Computed values of band gaps for crystals that contain chlorine

The table lists the band gaps of 6 crystals that contain chlorine, as calculated with revPBE in SIESTA. The geometries used here had been relaxed with PBEsol. The column of mean atomic masses is taken from the formulas and does not stem from the calculations.

| crystal | structure | band gap (eV) | mean atomic mass (u) |
|---|---|---|---|
| Na2MnCl4 | Pbam | 2.1 | 34.7 |
| Cs2Pb2Br3Cl3 | Pmm2 | 1.9 | 102.6 |
| Cs6ZnCoCl10 | I-42m | 1.2 | 70.9 |
| K2MoCl6 | Fm-3m | 0.0 | 43.0 |
| CaTiAsCl | Pmm2 | 0.0 | 49.6 |
| Cu2NCl | C2 | 0.0 | 44.1 |

The band gap and the mean atomic mass do not appear to be related in any clear way here.

It cannot be concluded from calculations of this kind that all of these crystals can be made. Some exist only on paper.